This table gives mean nearest-neighbour distance and surface energy for 8 films with (010) faces that contain oxygen. The values are not measured. They were calculated with MACE-MPA-0, using MACE 0.3.16.

```
crystal	crystal structure	film	mean nearest-neighbour distance (Å)	surface energy (J/m²)
PbCO3(010)	Pnma	7.9 Å	1.5319	0.3
CrIn2TeO8(010)	Cmmm	6.9 Å	1.9881	0.4
TiNbO4(010)	Cmmm	13.5 Å	1.9641	0.4
Mg2ZnO3(010)	Immm	8.6 Å	2.1210	0.7
MgBe3O4(010)	Cm	5.7 Å	1.6192	0.9
MgZnCdO3(010)	Cm	6.6 Å	1.9703	0.9
GeSnO4(010)	Cmmm	9.8 Å	1.9591	1.1
LuTaO4(010)	C2/c	16.3 Å	1.9503	1.3
```

The surface energy does not follow the mean nearest-neighbour distance in any clear way for these crystals. LuTaO4(010) has the highest surface energy, 1.3 J/m². PbCO3(010) has the lowest, 0.3 J/m². The mean nearest-neighbour distance of TiNbO4(010) is 1.9641 Å and that of LuTaO4(010) is 1.9503 Å, almost the same. Their surface energies, 0.4 J/m² and 1.3 J/m², differ clearly.